Crystals of space group P4/mmm that contain arsenic: mean nearest-neighbour distance and formation energy

This table holds calculated values of mean nearest-neighbour distance and formation energy for 12 crystals of space group P4/mmm that contain arsenic. The calculations used PET-OMat-S and were run in UPET. Unlike the other columns, the mean atomic mass comes from the formula and not from the calculations.

```
crystal	mean nearest-neighbour distance (Å)	formation energy (eV/atom)	mean atomic mass (u)
La2AsN	2.9077	-1.102	92
Ba2AlAsSe6	2.7683	-0.875	85
Mg4As2S	2.6402	-0.547	40
MgCuAsBr	2.6227	-0.286	61
AlSnAsSe	2.8001	-0.215	75
AlGeAsSe	2.7086	-0.193	63
AlPbAsSe	2.8578	-0.158	97
GaAlAs2	2.6718	-0.094	62
CsPb4As3	3.1722	-0.081	148
AlInAs2	2.7712	-0.050	73
AuAs3	2.6742	0.106	105
Mn3NiAs	2.3905	0.595	60
```

The mean nearest-neighbour distance spans from 2.3905 Å for Mn3NiAs to 3.1722 Å for CsPb4As3. In most pairs of crystals, the one with the higher mean atomic mass also has the larger mean nearest-neighbour distance. AuAs3 and AlSnAsSe go against this tendency. AuAs3 has the higher mean atomic mass (105 u against 75 u), yet its mean nearest-neighbour distance, 2.6742 Å, is smaller than that of AlSnAsSe, 2.8001 Å. Along AlGeAsSe 2.7086 Å, AlSnAsSe 2.8001 Å, AlPbAsSe 2.8578 Å, where a single element moves down its group, the mean nearest-neighbour distance rises steadily.